**Calculated band gap, ionisation energy and electron affinity of films that contain tellurium**

For 17 films that contain tellurium, the band gap, ionisation energy and electron affinity were calculated with r2SCAN, using the unnamed code, and the results are collected in the following table. All structures used here had been relaxed beforehand, with PBEsol.

```
crystal,crystal structure,film,band gap (eV),ionisation energy (eV),electron affinity (eV)
Pb3TeSeS(11-20),P3m1,8.7 Å,1.379,4.898,3.52
CdTe(110),zinc blende,13.8 Å,1.724,5.501,3.78
Zn2Cd2TeS3(11-20),P3m1,4.0 Å,3.066,6.240,3.17
ScZn2Te3H(11-20),P-6m2,9.7 Å,0.745,4.990,4.25
Pb4TeSe2S(110),P4mm,15.4 Å,0.612,4.404,3.79
Pt2TeSe2S(010),Cm,3.8 Å,0.743,4.936,4.19
ScGe2SbTe5(010),Cm,8.9 Å,0.317,4.737,4.42
PtSnTe4(110),Imma,11.4 Å,0.179,4.980,4.80
ZnHgTeSe(11-20),R3m,6.5 Å,1.315,5.478,4.16
Zn5TeSe2S2(010),Imm2,4.0 Å,2.336,5.388,3.05
GeSn4Te2S3(010),R3m,4.2 Å,1.327,4.953,3.63
GeSnSb2Te5(010),Cm,6.1 Å,0.620,4.388,3.77
ReMoTe2S2(110),Imm2,10.1 Å,0.184,4.751,4.57
Zn5Te2S3(100),C2,13.4 Å,1.626,5.667,4.04
Ge2BiSbTe5(010),Cm,6.1 Å,0.748,4.508,3.76
Sn3Te2S(10-10),P-3m1,15.0 Å,0.164,4.260,4.10
GeTe(001),P4/nmm,4.4 Å,0.512,4.419,3.91
```

The electron affinity and the band gap are seen to move in opposite directions in most cases, so that crystals with a larger electron affinity tend to show a smaller band gap. The trend does not hold for ScZn2Te3H(11-20) and GeTe(001): although ScZn2Te3H(11-20) has the larger electron affinity of the two (4.25 eV against 3.91 eV), its band gap of 0.745 eV is larger than the 0.512 eV of GeTe(001). Likewise, the tendency is not followed by ZnHgTeSe(11-20) and Pb4TeSe2S(110). For ZnHgTeSe(11-20), an electron affinity of 4.16 eV is found, against 3.79 eV for Pb4TeSe2S(110), while the band gap of ZnHgTeSe(11-20) (1.315 eV) is larger than that of Pb4TeSe2S(110) (0.612 eV). Of the crystals listed, PtSnTe4(110) has the largest electron affinity (4.80 eV), while Zn5TeSe2S2(010) has the smallest electron affinity (3.05 eV). With electron affinity values of 4.04 eV and 4.10 eV, Zn5Te2S3(100) and Sn3Te2S(10-10) are nearly matched, but the band gap of Zn5Te2S3(100) (1.626 eV) differs clearly from that of Sn3Te2S(10-10) (0.164 eV).